Films with (001) faces: calculated electron affinity, ionisation energy, surface energy and minimum direct gap

Calculated with PBEsol in GPAW with local orbitals, the electron affinity, ionisation energy, surface energy and minimum direct gap of 7 films with (001) faces are collected in the table below.

| crystal | crystal structure | film | electron affinity (eV) | ionisation energy (eV) | surface energy (J/m²) | minimum direct gap (eV) |
|---|---|---|---|---|---|---|
| ZrO2(001) | Pnma | 9.7 Å | 4.32 | 7.605 | 1.70 | 3.4 |
| PtP2(001) | Pa-3 | 5.7 Å | 4.98 | 5.496 | 1.50 | 0.5 |
| MgS(001) | rock salt | 7.8 Å | 3.05 | 5.766 | 0.61 | 3.2 |
| AgF(001) | rock salt | 4.9 Å | 5.66 | 5.855 | 0.42 | 1.2 |
| TiCu4S4(001) | I-42m | 20.9 Å | 4.68 | 5.633 | 0.40 | 1.5 |
| SnTe(001) | rock salt | 9.4 Å | 3.84 | 4.087 | 0.34 | 0.2 |
| PbSe(001) | rock salt | 15.4 Å | 3.73 | 4.324 | 0.32 | 0.6 |

Surface energy and ionisation energy tend to rise together here, with some exceptions. One exception: PtP2(001) has the higher surface energy (1.50 J/m² against 0.42 J/m² for AgF(001)), yet its ionisation energy (5.496 eV) is lower than that of AgF(001) (5.855 eV).